### Computed surface energy and mean nearest-neighbour distance of films with (010) faces that contain oxygen

The table below lists 10 films with (010) faces that contain oxygen with their surface energy and mean nearest-neighbour distance. All of these values come from SevenNet-0+D3(BJ) calculations run in SevenNet 0.13.0.

```
crystal         crystal structure    film  surface energy (J/m²)  mean nearest-neighbour distance (Å)
Mg3Zn2O5(010)                Immm   8.6 Å                    1.2                                2.104
HfO2(010)                  P2_1/c   5.2 Å                    2.7                                1.976
Ta2O5(010)                   Cmmm  19.5 Å                    0.8                                1.940
TaGaO4(010)                  P2/c  11.2 Å                    1.5                                1.915
GeSnO4(010)                P2_1/c   9.3 Å                    1.2                                1.907
Nb2O5(010)                   Pmmn  19.3 Å                    0.8                                1.883
SnSiO4(010)                  Cmmm   6.4 Å                    1.3                                1.863
Sc2TiSiO7(010)                 Cm  13.2 Å                    1.5                                1.784
SiGeO4(010)                P2_1/c   8.7 Å                    1.3                                1.775
Al2SiGeO7(010)                 Cm   3.9 Å                    2.3                                1.768
```

If you scan the mean nearest-neighbour distance column, the top value belongs to Mg3Zn2O5(010) with 2.104 Å and the bottom value to Al2SiGeO7(010) with 1.768 Å. The mean nearest-neighbour distance and the surface energy seem unrelated for these crystals, at least in any way the table makes clear. For SiGeO4(010) and Al2SiGeO7(010) the mean nearest-neighbour distance is almost equal, 1.775 Å versus 1.768 Å. The surface energy is not: 1.3 J/m² versus 2.3 J/m².